The table below lists the band gaps of 13 crystals that contain aluminium, calculated at the HSE03 level with VASP. Before these calculations, all structures had been relaxed using PBEsol. Unlike the other columns, the mean atomic mass is fixed by the formula and not calculated.

| crystal | structure | band gap (eV) | mean atomic mass (u) |
|---|---|---|---|
| Al2Te3 | R3 | 1.18 | 87 |
| AlInSbP | P3m1 | 0.62 | 74 |
| Al3SbAs2 | I-4m2 | 1.66 | 59 |
| AlGaAg2S4 | I-4 | 2.45 | 55 |
| Al3GaIn2P6 | P31m | 2.09 | 47 |
| Al2CdS4 | I-4 | 3.88 | 42 |
| AlB2AsP2 | Imm2 | 0.75 | 31 |
| Sc9Al2InN12 | C2/m | 1.30 | 31 |
| ScAlGaN3 | I4mm | 1.72 | 31 |
| MgSc2Al2CdO8 | Pm | 4.33 | 29 |
| AlP | zinc blende | 2.10 | 29 |
| Sc2AlGaO6 | R3 | 5.89 | 28 |
| AlH3 | Pnnm | 4.01 | 8 |

The largest band gap belongs to Sc2AlGaO6 (5.89 eV) and the smallest to AlInSbP (0.62 eV). The data suggest that the mean atomic mass is generally lower for crystals with a larger band gap. AlGaAg2S4 and AlB2AsP2 are an exception: the band gap of AlGaAg2S4 is larger (2.45 eV against 0.75 eV), but its mean atomic mass of 55 u is higher than that of AlB2AsP2 (31 u). For the 4 entries that contain phosphorus, the mean band gap is 1.39 eV. The remaining entries have a mean of 2.94 eV. The calculations do not indicate which of these crystals can be made. Some have so far been described only on paper.